This table lists the electron affinity, ionisation energy and minimum direct gap of 14 films that contain sulfur. The values were calculated with HSE06 in VASP 6.6.1. The atomic positions and cells were relaxed with PBEsol beforehand.

| crystal | crystal structure | film | electron affinity (eV) | ionisation energy (eV) | minimum direct gap (eV) |
|---|---|---|---|---|---|
| NiS(101) | P4_2/mmc | 8.5 Å | 4.68 | 6.14 | 1.500 |
| Cd2HgSeS2(11-20) | P3m1 | 8.4 Å | 4.15 | 6.28 | 2.125 |
| CdHgTeS(11-20) | P3m1 | 6.6 Å | 3.90 | 6.06 | 2.156 |
| PbS(001) | rock salt | 17.7 Å | 3.23 | 4.69 | 1.461 |
| MgZn2S3(11-20) | P3m1 | 5.8 Å | 2.96 | 6.72 | 3.836 |
| CdHgSeS(11-20) | R3m | 4.2 Å | 3.68 | 6.15 | 2.463 |
| Pb2SeS(11-20) | P3m1 | 8.4 Å | 3.43 | 4.76 | 1.562 |
| InTlS2(11-20) | R-3m | 7.7 Å | 4.22 | 5.97 | 1.751 |
| SnS2(001) | Fd-3m | 5.2 Å | 4.27 | 6.57 | 2.339 |
| Bi4Te3S3(010) | Cm | 8.4 Å | 3.81 | 5.28 | 1.554 |
| HgS(10-10) | P6_3mc | 10.8 Å | 4.75 | 5.53 | 0.782 |
| CdS(110) | zinc blende | 10.3 Å | 3.95 | 6.58 | 2.632 |
| Mg3Te2S(11-20) | P-3m1 | 4.0 Å | 3.15 | 5.59 | 2.446 |
| Cd2SeS(11-20) | P3m1 | 6.3 Å | 3.66 | 6.53 | 2.865 |

- Among these crystals, the minimum direct gap is largest for MgZn2S3(11-20), with 3.836 eV. It is smallest for HgS(10-10), with 0.782 eV.
- When the minimum direct gap is larger, the ionisation energy is usually higher too.
- The trend does not hold for Mg3Te2S(11-20) and NiS(101). Mg3Te2S(11-20) has a minimum direct gap of 2.446 eV, while NiS(101) has 1.500 eV. However, Mg3Te2S(11-20) has an ionisation energy of 5.59 eV, which is lower than the 6.14 eV of NiS(101).